Calculated minimum direct gaps for crystals of four elements

Below are the calculated minimum direct gaps of 19 crystals of four elements. The calculations used HSE06 as implemented in the unnamed plane-wave code. Structural relaxation was carried out in advance with r2SCAN, and the values were calculated for those structures. The mean atomic mass is not a result of the calculations, but follows directly from the chemical formula.

| crystal | mean atomic mass (u) | minimum direct gap (eV) |
|---|---|---|
| Sc3GaInN5 (R3m) | 38.94 | 2.93 |
| ZrPbBi2O6 (Pmm2) | 81.24 | 2.25 |
| Al3SbAsP (Imm2) | 51.43 | 1.87 |
| LaLuSc2O6 (I-42m) | 49.98 | 4.88 |
| ZnCd2C3N6 (C2/m) | 34.19 | 3.73 |
| AlGa3InSb5 (R3m) | 95.98 | 0.47 |
| LaGa2BiO6 (I-42m) | 58.33 | 3.75 |
| InPSe2S2 (C2) | 61.31 | 3.07 |
| AgSnBO4 (I-4) | 43.06 | 2.88 |
| LuAl2BiO6 (P4/mmm) | 53.39 | 4.50 |
| BaHfTi2O7 (Imma) | 47.60 | 4.09 |
| Ga2CuPSe2 (I-4m2) | 65.32 | 1.31 |
| AuCSN (R3m) | 63.76 | 2.73 |
| Zn2GeSnAs4 (I-4) | 77.72 | 0.88 |
| ScInW2O8 (P-3m1) | 54.62 | 4.47 |
| Cu2ZnSnS4 (I-42m) | 54.93 | 1.16 |
| AlGa2AsP2 (Imm2) | 50.55 | 2.51 |
| ZnGaAgSe3 (Cm) | 79.98 | 1.14 |
| La2MgSiO6 (R-3) | 42.62 | 5.62 |

In most pairs of crystals, the one with the larger minimum direct gap has the lower mean atomic mass. The tendency does not hold for LuAl2BiO6 and Sc3GaInN5. Although the minimum direct gap of LuAl2BiO6 is larger (4.50 eV compared with 2.93 eV), its mean atomic mass of 53.39 u is higher than the 38.94 u of Sc3GaInN5. The same kind of deviation appears for ScInW2O8 and AgSnBO4. With 4.47 eV, ScInW2O8 has the larger minimum direct gap of the two (against 2.88 eV for AgSnBO4), and yet its mean atomic mass of 54.62 u is higher than the value of 43.06 u for AgSnBO4. The mean minimum direct gap is 4.75 eV for the 3 crystals that contain lanthanum and 2.50 eV for all other entries. Of all the entries, La2MgSiO6 reaches the largest minimum direct gap and AlGa3InSb5 the smallest, with 5.62 eV and 0.47 eV respectively. With minimum direct gaps of 1.16 eV and 1.14 eV, Cu2ZnSnS4 and ZnGaAgSe3 are almost alike in this respect, but the mean atomic mass is 54.93 u for Cu2ZnSnS4 and 79.98 u for ZnGaAgSe3.